The table lists net spin moments per atom for 15 crystals with the half-Heusler structure, calculated with PBE in FLEUR MaX-R8.1. Relaxation of the structures had been done separately with PBEsol. The mean atomic mass is not a calculated result. It follows from the chemical formula.

| crystal | mean atomic mass (u) | net moment per atom (μB) |
|---|---|---|
| GdPtBi | 187.10 | 2.333 |
| GdPtSb | 158.03 | 2.333 |
| NiReBi | 151.29 | 0.951 |
| GdNiBi | 141.64 | 2.333 |
| MnPtSb | 123.93 | 1.337 |
| DyNiSb | 114.32 | 1.647 |
| TbNiSb | 113.13 | 2.001 |
| CoCuPt | 105.85 | 0.757 |
| NiCuPt | 105.77 | 0.316 |
| MnPtP | 93.66 | 1.333 |
| NbCoSb | 91.20 | 0.546 |
| TiCoSb | 76.19 | 0.042 |
| MnCoS | 48.64 | 1.333 |
| CoNiSi | 48.57 | 0.438 |
| VNiSi | 45.91 | 0.291 |

A larger net spin moment per atom mostly goes with a higher mean atomic mass in this table. TbNiSb and NiReBi do not follow this tendency. TbNiSb has the larger net spin moment per atom (2.001 μB against 0.951 μB), but its mean atomic mass is lower (113.13 u against 151.29 u). The net spin moment per atom of MnPtSb (1.337 μB) is close to that of MnCoS (1.333 μB), while their mean atomic masses are 123.93 u and 48.64 u.